Results for point defects in crystals that contain sulfur, change in volume per atom and distance to the site's neighbours

For 11 point defects in crystals that contain sulfur I computed the change in volume per atom and distance to the site's neighbours with SevenNet-0+D3(BJ) in SevenNet 0.13.0, and the results are collected in the table below.

| crystal | crystal structure | defect | change in volume (%) | mean distance to neighbours (Å) |
|---|---|---|---|---|
| CuInS2 | I-42d | Fe-doped, cell of 32 atoms | -2.4 | 2.265 |
| HfSn2S6 | C2/m | P-doped, cell of 27 atoms | -1.3 | 2.594 |
| ZrS3 | P2_1/m | 12.5% V, +2% biaxial strain in the (001) plane | -0.9 | 2.538 |
| ZrHfTi2S8 | P2/m | 12.5% Cl | 0.0 | 2.579 |
| Zn2CdHgS4 | P3m1 | Ga-doped, cell of 32 atoms | 0.5 | 2.348 |
| Ga8Se5S3 | P3m1 | As-doped, cell of 48 atoms | 0.7 | 2.412 |
| ZrHfSe2S2 | P3m1 | As-doped, +1% biaxial strain in the (0001) plane, cell of 24 atoms | 0.9 | 2.684 |
| SiS2 | P2_1/c | 6.25% In | 0.9 | 2.469 |
| FeS2 | Pnnm | As-doped, cell of 24 atoms | 1.4 | 2.332 |
| Al2CdS4 | spinel | 12.5% As | 2.2 | 2.478 |
| CdS | Imm2 | 25% As, +0.75% biaxial strain in the (110) plane | 3.4 | 2.614 |

The distance to the site's neighbours spans from 2.265 Å for Fe-doped CuInS2 up to 2.684 Å for As-doped ZrHfSe2S2. Comparing the change in volume per atom with the distance to the site's neighbours row by row, no consistent pattern shows up. Averaged over the 3 entries that contain hafnium, the distance to the site's neighbours is 2.619 Å, while the remaining crystals average 2.432 Å.